**Calculated distance to the site's neighbours and change in volume per atom of point defects in crystals that contain antimony**

Calculations with PBE+D3(BJ) in VASP gave the distance to the site's neighbours and change in volume per atom of 14 point defects in crystals that contain antimony. These values are collected in the table.

```json
[
  {"crystal": "TaSbSe2S2", "crystal structure": "P-6m2", "defect": "12.5% I", "mean distance to neighbours (Å)": 3.132, "change in volume (%)": 4.89},
  {"crystal": "Bi3Sb3Te5Se4", "crystal structure": "Cm", "defect": "I-doped, cell of 30 atoms", "mean distance to neighbours (Å)": 3.309, "change in volume (%)": 2.16},
  {"crystal": "SbTe", "crystal structure": "P-3m1", "defect": "16.7% Bi", "mean distance to neighbours (Å)": 2.989, "change in volume (%)": 1.27},
  {"crystal": "ScSbTe2Se", "crystal structure": "Cm", "defect": "Ge-doped, cell of 30 atoms", "mean distance to neighbours (Å)": 3.201, "change in volume (%)": 0.77},
  {"crystal": "Bi5Sb3", "crystal structure": "R3m", "defect": "Pb-doped, cell of 32 atoms", "mean distance to neighbours (Å)": 3.108, "change in volume (%)": -0.25},
  {"crystal": "BiSbTe2Se", "crystal structure": "R3m", "defect": "14.3% As", "mean distance to neighbours (Å)": 2.963, "change in volume (%)": -0.84},
  {"crystal": "VSbS4", "crystal structure": "P-6m2", "defect": "Mo-doped, cell of 24 atoms", "mean distance to neighbours (Å)": 2.430, "change in volume (%)": -0.86},
  {"crystal": "SbSI", "crystal structure": "Pnma", "defect": "12.5% Te", "mean distance to neighbours (Å)": 3.009, "change in volume (%)": -1.13},
  {"crystal": "Sb6Te8Se", "crystal structure": "Cm", "defect": "4.17% As", "mean distance to neighbours (Å)": 2.957, "change in volume (%)": -1.59},
  {"crystal": "BiSb3Te4Se2", "crystal structure": "R3m", "defect": "As-doped, cell of 30 atoms", "mean distance to neighbours (Å)": 2.756, "change in volume (%)": -1.94},
  {"crystal": "Bi3SbTe4Se2", "crystal structure": "R3m", "defect": "Si-doped, cell of 30 atoms", "mean distance to neighbours (Å)": 2.887, "change in volume (%)": -1.95},
  {"crystal": "BiSb3Te6", "crystal structure": "R3m", "defect": "5.56% P", "mean distance to neighbours (Å)": 2.654, "change in volume (%)": -2.04},
  {"crystal": "BiSb5Te6", "crystal structure": "P3m1", "defect": "20% Ge", "mean distance to neighbours (Å)": 2.743, "change in volume (%)": -2.30},
  {"crystal": "BiSbTe3", "crystal structure": "Cm", "defect": "16.7% As", "mean distance to neighbours (Å)": 2.796, "change in volume (%)": -4.63}
]
```

- For TaSbSe2S2 with 12.5% I, the change in volume per atom is 4.89 %. No other crystal here reaches that. At the other end stands BiSbTe3 with 16.7% As, with -4.63 %.
- In most pairs of crystals, the one with the larger distance to the site's neighbours also has the larger change in volume per atom.
- Si-doped Bi3SbTe4Se2 and Mo-doped VSbS4 break the tendency. With 2.887 Å, the distance to the site's neighbours of Si-doped Bi3SbTe4Se2 is larger than the 2.430 Å of Mo-doped VSbS4. Its change in volume per atom, -1.95 %, is smaller than the -0.86 % of Mo-doped VSbS4.
- Compare TaSbSe2S2 with 12.5% I and Pb-doped Bi5Sb3. Their distance to the site's neighbours is close, at 3.132 Å and 3.108 Å. Their change in volume per atom is far apart, at 4.89 % and -0.25 %.
- Split the table in two. The 8 crystals that contain bismuth average -1.47 % in change in volume per atom. The others average 0.56 %.